The following table gives calculated values for 8 crystals of space group Immm: the Poisson's ratio, maximum zone-centre phonon frequency without LO shift and Young's modulus, obtained with MACE-MPA-0 in MACE.

| crystal | Poisson's ratio | max. phonon at Γ, no LO shift (cm⁻¹) | Young's modulus (GPa) |
|---|---|---|---|
| Ti3CN2 | 0.209 | 634.4 | 498 |
| ZrTi4N5 | 0.262 | 590.6 | 351 |
| TaNb2C3 | 0.268 | 626.6 | 490 |
| Co3Cu2 | 0.293 | 234.4 | 208 |
| Hf3V2N5 | 0.294 | 548.7 | 280 |
| MgZn3F8 | 0.307 | 482.9 | 108 |
| CaS2 | 0.339 | 444.8 | 44 |
| Co3Ni2Si10 | 0.343 | 363.2 | 178 |

The Poisson's ratio mostly runs against the Young's modulus: crystals with a higher Young's modulus generally show a lower Poisson's ratio. The trend does not hold for TaNb2C3 and ZrTi4N5. Although TaNb2C3 has the higher Young's modulus, 490 GPa compared with 351 GPa, its Poisson's ratio of 0.268 is higher than that of ZrTi4N5, 0.262. Of the crystals in the table, Ti3CN2 has the highest Young's modulus (498 GPa) and CaS2 has the lowest Young's modulus (44 GPa). Averaged over the 3 crystals that contain nitrogen, the Young's modulus comes to 376 GPa, compared with 206 GPa for the rest.